**Maximum zone-centre phonon frequency without LO shift and Drude plasma energy for a set of crystals of space group P2/m**

For 11 crystals of space group P2/m, the table gives the maximum zone-centre phonon frequency without LO shift and Drude plasma energy. These are calculated values, obtained with PBEsol in the unnamed plane-wave code.

| crystal | max. phonon at Γ, no LO shift (cm⁻¹) | Drude plasma energy (eV) |
|---|---|---|
| Al5Cu | 344 | 9.5 |
| TiTaMo2 | 273 | 6.9 |
| Al5Ag | 332 | 8.9 |
| WMo3 | 265 | 8.3 |
| NbMo3 | 264 | 7.7 |
| TaWMo2 | 242 | 7.0 |
| TiMo3 | 278 | 6.6 |
| TaNbMo2 | 242 | 7.8 |
| TiNbMo2 | 276 | 6.7 |
| Al5Co | 414 | 5.2 |
| NbWMo2 | 262 | 7.4 |

The maximum zone-centre phonon frequency without LO shift does not appear to depend in any clear way on the Drude plasma energy for these crystals.